I ran PET-OMat-S calculations in UPET 0.3.1 for 17 crystals that contain palladium, and the table collects the resulting Young's modulus and mean nearest-neighbour distance.

| crystal | Young's modulus (GPa) | mean nearest-neighbour distance (Å) |
|---|---|---|
| Cd3Pd3Sb2 (Pm) | 44.0 | 2.7751 |
| Mg6AuPd (P4/mmm) | 51.1 | 2.9757 |
| PdReS4 (Imma) | 54.0 | 2.3871 |
| NiPdSi (half-Heusler) | 98.6 | 2.4231 |
| AgAu2Pd3 (Amm2) | 106.6 | 2.8481 |
| Mn2NiPdSb2 (R3m) | 109.2 | 2.5826 |
| NiPdPtSi (Pmc2_1) | 122.8 | 2.3601 |
| YPd3 (Cu3Au type) | 127.1 | 2.9173 |
| PdPtSi (Pm) | 134.0 | 2.4516 |
| FeCo2Pd2 (C2/m) | 152.9 | 2.4995 |
| PdPt3Si4 (Cc) | 167.1 | 2.4358 |
| HfAlPd6 (P4/mmm) | 177.4 | 2.7657 |
| Fe2Ni2Pd3Pt (Amm2) | 189.3 | 2.6109 |
| MnFeNi3Pd3 (Pmm2) | 194.1 | 2.5982 |
| FeNi4Pd2 (C2/m) | 201.4 | 2.5043 |
| V4Pd5Pt3 (C2) | 222.1 | 2.6760 |
| Co2Ni4PdPt (P2/m) | 239.1 | 2.5654 |

- There is no obvious pattern connecting the mean nearest-neighbour distance with the Young's modulus in this set.
- The highest Young's modulus in the table belongs to Co2Ni4PdPt, at 239.1 GPa, and the lowest to Cd3Pd3Sb2, at 44.0 GPa.
- Averaging the Young's modulus gives 179.1 GPa for the 6 crystals that contain platinum and 119.7 GPa for all the others.
- For Mn2NiPdSb2 and Co2Ni4PdPt, the mean nearest-neighbour distances of 2.5826 Å and 2.5654 Å are practically the same, while the Young's moduli of 109.2 GPa and 239.1 GPa differ clearly.